Here are 13 crystals of space group P3m1. Their elastic constant C13 and volume per atom were calculated with PET-OMat-S in UPET. The mean atomic mass column is taken from the formula, not calculated.

| crystal | mean atomic mass (u) | C13 (GPa) | volume per atom (Å³) |
|---|---|---|---|
| Pb3TeSeS | 143.37 | 33.85 | 30.70 |
| InAuPdSb | 134.99 | 68.22 | 22.16 |
| NiPtRh2 | 114.90 | 153.80 | 13.86 |
| MgPbTeSe | 109.52 | 29.36 | 37.56 |
| CdHgS2 | 94.28 | 35.49 | 26.59 |
| AlGa2Sb2As | 80.81 | 23.27 | 27.76 |
| VInSnC | 74.12 | 60.77 | 20.25 |
| CoPtRuSi6 | 58.18 | 144.08 | 14.76 |
| ZrMoN2 | 53.80 | 221.60 | 11.26 |
| Al6Ni2CuPt | 53.79 | 66.15 | 14.77 |
| Al3CoCu | 40.69 | 57.48 | 14.21 |
| TiAl3Co | 37.55 | 55.43 | 15.88 |
| NbSi2C3 | 30.85 | 92.37 | 11.80 |

- The volume per atom ranges from 11.26 Å³ for ZrMoN2 to 37.56 Å³ for MgPbTeSe.
- Crystals with a higher elastic constant C13 mostly have a smaller volume per atom.
- One exception is InAuPdSb. Its elastic constant C13 is higher than that of Al3CoCu (68.22 GPa vs 57.48 GPa), but its volume per atom is larger (22.16 Å³ vs 14.21 Å³).
- Mean volume per atom: 14.46 Å³ for the 3 crystals that contain platinum, 21.82 Å³ for the others.